## Minimum direct gap and electron affinity of films that contain nitrogen

For 12 films that contain nitrogen, the minimum direct gap and electron affinity given below were obtained from r2SCAN calculations performed with VASP. These calculations were performed on structures relaxed earlier with PBE.

| crystal | crystal structure | film | minimum direct gap (eV) | electron affinity (eV) |
|---|---|---|---|---|
| Sn3N4(0001) | P6_3/m | 8.7 Å | 0.15 | 5.729 |
| Ga3As2N(100) | Imm2 | 3.8 Å | 2.41 | 3.500 |
| Ta3N5(001) | Cmcm | 10.3 Å | 1.72 | 3.431 |
| GaAlN2(010) | Pmc2_1 | 16.5 Å | 2.72 | 3.397 |
| ScN(001) | rock salt | 11.3 Å | 0.38 | 3.328 |
| YSc2In2N5(110) | C2/m | 9.4 Å | 0.93 | 3.174 |
| AlBN2(010) | – | 10 Å, Al at the surface | 2.53 | 2.945 |
| Sc3AlN4(11-20) | R-3m | 7.8 Å | 0.58 | 2.902 |
| Sc3Al2GaN6(11-20) | – | 9 Å, Ga at the surface | 1.41 | 2.784 |
| Sc2AlN3(001) | I4/mmm | 19.6 Å | 0.54 | 2.693 |
| AlN(11-20) | wurtzite | 9.4 Å | 3.47 | 2.587 |
| YAlN2(11-20) | R3m | 6.8 Å | 1.82 | 1.851 |

The electron affinity ranges from 1.851 eV for YAlN2(11-20) to 5.729 eV for Sn3N4(0001). Within this set, the electron affinity does not vary in any consistent way with the minimum direct gap. The 7 crystals that contain aluminium have a mean electron affinity of 2.737 eV, compared with 3.832 eV for the remainder.